# Calculated minimum direct gaps of crystals of space group P6_3/mmc

For 6 crystals of space group P6_3/mmc, the minimum direct gaps listed here come from calculations with WC, carried out in FLEUR. Before these calculations, the crystal structures had been relaxed with a different method, rev-vdW-DF2. One column stands apart: the mean atomic mass is read off the formula, not obtained from the calculations.

```
crystal,minimum direct gap (eV),mean atomic mass (u)
WTe2,0.976,146.3
MoSe2,1.417,84.6
WS2,1.791,82.7
MoS2,1.664,53.4
GaN,1.614,41.9
BN,3.486,12.4
```

The minimum direct gap and the mean atomic mass tend to pull in opposite directions: where the minimum direct gap is larger, the mean atomic mass is usually lower. WS2 and GaN go against the tendency: WS2 has the larger minimum direct gap of the two (1.791 eV against 1.614 eV), while its mean atomic mass is higher (82.7 u against 41.9 u). The minimum direct gap spans a range from 0.976 eV for WTe2 up to 3.486 eV for BN.